This table covers 10 crystals that contain strontium. The columns give maximum zone-centre phonon frequency without LO shift, minimum optical phonon frequency and density, calculated with PET-OMat-S in UPET.

| crystal | structure | max. phonon at Γ, no LO shift (cm⁻¹) | min. optical phonon at Γ (cm⁻¹) | density (g/cm³) |
|---|---|---|---|---|
| SrHfSb2 | R-3m | 139.2 | 82.5 | 7.0 |
| Sr2FeOsO6 | P4/mmm | 732.5 | −85.9 | 6.8 |
| Sr2TaVO6 | P4/mmm | 791.5 | −95.1 | 6.4 |
| SrLaAlO4 | I4mm | 633.8 | 112.9 | 5.8 |
| Sr2FeTeO6 | I4/m | 694.1 | −43.0 | 5.7 |
| BaSrZrVO6 | F-43m | 774.0 | −42.1 | 5.7 |
| Sr2MnTeO6 | C2/m | 662.5 | 66.1 | 5.6 |
| Sr2ZrCrO6 | P4/mmm | 758.6 | −150.2 | 5.2 |
| Sr2ZrTiO6 | P4/mmm | 795.6 | −270.2 | 5.1 |
| SrLi4TeC | R3m | 495.8 | 60.0 | 3.3 |

- The minimum optical phonon frequency is highest for SrLaAlO4 (112.9 cm⁻¹) and lowest for Sr2ZrTiO6 (−270.2 cm⁻¹).
- Where the maximum zone-centre phonon frequency without LO shift is higher, the minimum optical phonon frequency is mostly lower.
- Compare BaSrZrVO6 and Sr2FeOsO6. For BaSrZrVO6, the maximum zone-centre phonon frequency without LO shift is 774.0 cm⁻¹, for Sr2FeOsO6 it is 732.5 cm⁻¹. So the maximum zone-centre phonon frequency without LO shift of BaSrZrVO6 is higher. But the minimum optical phonon frequency of BaSrZrVO6, −42.1 cm⁻¹, is higher than that of Sr2FeOsO6, −85.9 cm⁻¹.
- Compare Sr2TaVO6 and Sr2ZrTiO6. The maximum zone-centre phonon frequency without LO shift is 791.5 cm⁻¹ and 795.6 cm⁻¹, nearly equal. The minimum optical phonon frequency is −95.1 cm⁻¹ and −270.2 cm⁻¹, clearly different.
- The mean minimum optical phonon frequency is −154.2 cm⁻¹ for the 3 crystals that contain zirconium. It is 13.9 cm⁻¹ for the rest.

Phonon frequencies are listed in the table. A negative value marks an imaginary frequency. An imaginary frequency means that the structure is not stable in this form.